# Crystals that contain yttrium: elastic constant C13, mean nearest-neighbour distance and Young's modulus

Here we give the elastic constant C13, mean nearest-neighbour distance and Young's modulus of 8 crystals that contain yttrium. The values come from PET-OMat-S calculations in UPET.

\begin{tabular}{lrrrr}
\hline
crystal & structure & C13 (GPa) & mean nearest-neighbour distance (Å) & Young's modulus (GPa) \\
\hline
YAl3O6 & R3 & 92.1 & 1.92 & 243 \\
YSc7N8 & P4/mmm & 96.6 & 2.24 & 343 \\
Y2Sc3N5 & I4/mmm & 85.7 & 2.26 & 312 \\
YCd4BiO4 & P4/mmm & 45.0 & 2.36 & 62 \\
YCoIrSi2 & I-4m2 & 99.0 & 2.50 & 237 \\
Ca2Y2As2C & P-6m2 & 26.4 & 2.69 & 65 \\
LiY3Mg2Pd2 & R-3m & 43.9 & 2.88 & 27 \\
YNbPd & I4mm & 85.2 & 2.89 & 99 \\
\hline
\end{tabular}

The Young's modulus ranges from 27 GPa for LiY3Mg2Pd2 to 343 GPa for YSc7N8. The table shows a trend. When the Young's modulus is higher, the elastic constant C13 is mostly higher too. YCoIrSi2 and Y2Sc3N5 are a counterexample. With 312 GPa against 237 GPa, Y2Sc3N5 has the higher Young's modulus. But its elastic constant C13 is lower: 85.7 GPa, against 99.0 GPa for YCoIrSi2.